Table of crystals of three elements with effective electron mass and band gap

This table covers 11 crystals of three elements. For each crystal it gives the effective electron mass and band gap. The values come from calculations with LDA in ABINIT 10.8.3.

| crystal | structure | electron mass (mₑ) | band gap (eV) |
|---|---|---|---|
| PdAsP | Cc | 0.30 | 0.463 |
| NbFeBi | half-Heusler | 0.32 | 0.586 |
| Al2SbAs | P-4m2 | 0.14 | 0.640 |
| AlB3P4 | P-43m | 0.33 | 0.813 |
| Be2HgS3 | P3m1 | 0.23 | 1.111 |
| SnPbO3 | Amm2 | 0.28 | 1.432 |
| SnPbO3 | cubic perovskite | 0.25 | 1.603 |
| HfGeO4 | Cmmm | 0.37 | 1.722 |
| RbLiO | P6_3/mmc | 0.36 | 2.564 |
| K3ICl2 | P-6m2 | 0.40 | 3.155 |
| MgP2O6 | C2/m | 0.49 | 5.290 |

The effective electron mass and the band gap tend to rise together. There may be exceptions. An exception is PdAsP. Its effective electron mass of 0.30 mₑ is larger than the 0.23 mₑ of Be2HgS3. Its band gap of 0.463 eV is smaller than the 1.111 eV of Be2HgS3.

Compare NbFeBi with SnPbO3 (cubic perovskite). The effective electron mass is 0.32 mₑ for NbFeBi and 0.25 mₑ for SnPbO3 (cubic perovskite). NbFeBi thus has the larger effective electron mass. Its band gap is nevertheless smaller, with 0.586 eV versus 1.603 eV. This is another exception. No crystal in the table has an effective electron mass above that of MgP2O6, which is 0.49 mₑ. No crystal has one below that of Al2SbAs, which is 0.14 mₑ.